Computed values of Young's modulus, elastic constant C11 and volume per atom for crystals that contain antimony

This table records the Young's modulus, elastic constant C11 and volume per atom calculated for 8 crystals that contain antimony. UPET 0.3.1 was used with PET-OMat-S+D3(BJ) throughout.

| crystal | Young's modulus (GPa) | C11 (GPa) | volume per atom (Å³) |
|---|---|---|---|
| VRuSb (half-Heusler) | 119.0 | 224 | 17.8 |
| InSb (wurtzite) | 43.7 | 62 | 35.1 |
| Al5Sb2P3 (I-4m2) | 90.4 | 127 | 23.5 |
| GaSb (zinc blende) | 76.2 | 77 | 28.8 |
| B2SbAs (P3m1) | 227.2 | 252 | 15.8 |
| Al7Sb3As4 (R3m) | 83.8 | 111 | 25.4 |
| KHgSb (P6_3/mmc) | 37.6 | 73 | 33.7 |
| InBSbP (P3m1) | 104.0 | 127 | 21.6 |

In most cases, a higher Young's modulus went with a smaller volume per atom. InSb and KHgSb went against this. With a Young's modulus of 43.7 GPa, InSb exceeded KHgSb, at 37.6 GPa, yet the volume per atom of InSb was 35.1 Å³ and thus larger than the 33.7 Å³ of KHgSb.